The table lists 6 crystals of two elements with their formation energy, static permittivity and refractive index. All values were calculated with LDA in VASP.

```
crystal           formation energy (eV/atom)  static relative permittivity  long-wavelength refractive index
MgO (P6_3/mmc)                        -3.053                          6.69                              1.72
RbBr (CsCl type)                      -1.991                          6.81                              1.78
Ga2S3 (Imm2)                          -0.762                         10.04                              2.56
BaI2 (Pnma)                           -2.197                         10.71                              2.19
SnO2 (Pbcn)                           -2.047                         12.41                              2.14
GaN (rock salt)                       -0.373                         49.72                              2.80
```

Of all entries, GaN has the highest formation energy (-0.373 eV/atom). At the other end stands MgO, with -3.053 eV/atom. A trend is visible. Crystals with a higher formation energy mostly show a higher refractive index. Compare RbBr and BaI2. The formation energy of RbBr is higher, at -1.991 eV/atom against -2.197 eV/atom. Yet its refractive index is lower: 1.78 against 2.19.